### Change in volume per atom and distance to the site's neighbours of point defects in crystals that contain sulfur

The following change in volume per atom and distance to the site's neighbours values were obtained from MACE calculations with MACE-MPA-0. The set comprised 13 point defects in crystals that contain sulfur.

| crystal | crystal structure | defect | change in volume (%) | mean distance to neighbours (Å) |
|---|---|---|---|---|
| Pb2SeS | C2/m | 25% Al | -9.575 | 2.6186 |
| ZnS | zinc blende | 12.5% N | -5.538 | 2.0011 |
| CsLiSO4 | P6_3 | Rb-doped, cell of 28 atoms | -1.715 | 3.1485 |
| SnS2 | Fd-3m | 6.25% Fe | -1.246 | 2.2947 |
| CaLa2S4 | I-42d | Y-doped, cell of 28 atoms | -0.900 | 2.9412 |
| CaPbS2 | R-3m | Cu-doped, cell of 28 atoms | -0.710 | 2.8106 |
| Zn2Cd2SeS3 | R3m | Hg-doped, cell of 48 atoms | 0.112 | 2.5697 |
| ZnHg3Se2S2 | Pmm2 | Br-doped, cell of 32 atoms | 1.119 | 2.9056 |
| LiGaSeS | Pmn2_1 | Hg-doped, cell of 32 atoms | 2.095 | 2.6524 |
| Cr2HgS4 | spinel | Sb-doped, cell of 28 atoms | 2.326 | 2.6022 |
| ZnCu2SiS4 | Pmn2_1 | Sb-doped, cell of 32 atoms | 3.448 | 2.5349 |
| CdS | rock salt | 25% Sb | 3.867 | 2.7881 |
| In2CS | R3m | 14.3% As | 3.965 | 2.6374 |

Rb-doped CsLiSO4 came out with the largest distance to the site's neighbours, 3.1485 Å. At the other end, ZnS with 12.5% N gave 2.0011 Å. Sorting the entries by change in volume per atom did not bring any order into the distance to the site's neighbours.